# Band gap and effective hole mass for a set of single layers

For 10 single layers, the band gap and effective hole mass were calculated with r2SCAN+rVV10, using VASP 6.6.1. The values are collected below. Structural relaxation was done first, with PBE+D3(BJ), and the calculations here were run on the resulting structures.

| crystal | band gap (eV) | hole mass (mₑ) |
|---|---|---|
| MoSeS | 1.78 | 0.639 |
| PtSnSe3S | 0.97 | 0.404 |
| Sn2Se3S | 1.06 | 0.405 |
| Sn3Se4S2 | 1.12 | 0.426 |
| MoS2 | 1.90 | 0.560 |
| CdI2 | 2.85 | 0.751 |
| GaInS2 | 2.44 | 3.372 |
| WS2 | 2.06 | 0.407 |
| Mg4H2O5 | 3.29 | 0.784 |
| AuI | 1.94 | 0.410 |

No crystal here has an effective hole mass above that of GaInS2, which is 3.372 mₑ, and none has one below that of PtSnSe3S, which is 0.404 mₑ. Sorting by band gap roughly sorts by effective hole mass as well, in the same direction. This does not hold for WS2 against MoSeS. With 2.06 eV its band gap is larger than the 1.78 eV of MoSeS, but its effective hole mass is smaller: 0.407 mₑ compared with 0.639 mₑ.